# Computed gap between filled and empty levels and maximum atomic spin moment for a set of hydrogen interstitials in crystals that contain oxygen

The following table holds results for 7 hydrogen interstitials in crystals that contain oxygen, namely their gap between filled and empty levels and maximum atomic spin moment. These were computed with LDA in CP2K 2026.2. The crystal structures used here were relaxed beforehand with PBEsol.

| crystal | crystal structure | defect | gap between filled and empty levels (eV) | max. spin moment of an atom (μB) |
|---|---|---|---|---|
| MgV2O6 | C2/m | H interstitial, cell of 28 atoms | 0.05 | 0.903 |
| La2SO2 | P-3m1 | H interstitial, cell of 31 atoms | 0.17 | 0.401 |
| Cr2O3 | R-3c | H interstitial, cell of 41 atoms | 0.22 | 3.142 |
| MgH4C4O4 | C2 | H interstitial, cell of 27 atoms | 0.71 | 0.663 |
| Si2N2O | Cmc2_1 | H interstitial, cell of 41 atoms | 2.76 | 0.739 |
| SiO2 | P4_12_12 | H interstitial, cell of 25 atoms | 3.03 | 0.762 |
| ZrMnO3 | R-3 | H interstitial, cell of 41 atoms | 0.48 | 4.690 |

The two ends of the gap between filled and empty levels column are the H interstitial in SiO2, whose value of 3.03 eV is the largest, and the H interstitial in MgV2O6, whose value of 0.05 eV is the smallest. For these crystals, the gap between filled and empty levels does not follow the maximum atomic spin moment in any clear way.